For 7 crystals of three elements, the formation energy, shear modulus and bulk modulus were calculated with SevenNet-l3i5, using SevenNet 0.13.0, and are collected in the following table.

| crystal | formation energy (eV/atom) | shear modulus (GPa) | bulk modulus (GPa) |
|---|---|---|---|
| Cr3InN4 (Pm-3m) | −0.02 | 88.5 | 206.1 |
| HfGeSe4 (I4_1/a) | −0.65 | 22.1 | 71.2 |
| CoPtGe2 (Pmc2_1) | −0.36 | 37.8 | 142.2 |
| LaSbO4 (Cmc2_1) | −2.35 | 61.1 | 125.8 |
| Al7Co5Pt2 (P2/m) | −0.74 | 54.7 | 193.2 |
| FeCoNi2 (Pmmm) | −0.08 | 83.6 | 193.8 |
| Al2Cl5F (I4/mmm) | −1.60 | 33.0 | 56.4 |

The highest formation energy in the table is found for Cr3InN4 (−0.02 eV/atom), and the lowest for LaSbO4 (−2.35 eV/atom). Where the formation energy is higher, the bulk modulus is mostly higher too. This does not hold for HfGeSe4 and LaSbO4. The formation energy of HfGeSe4 is higher (−0.65 eV/atom against −2.35 eV/atom), but its bulk modulus is lower, at 71.2 GPa against 125.8 GPa. Averaged over the 3 crystals that contain cobalt, the formation energy comes to −0.39 eV/atom. The other crystals give a mean of −1.16 eV/atom.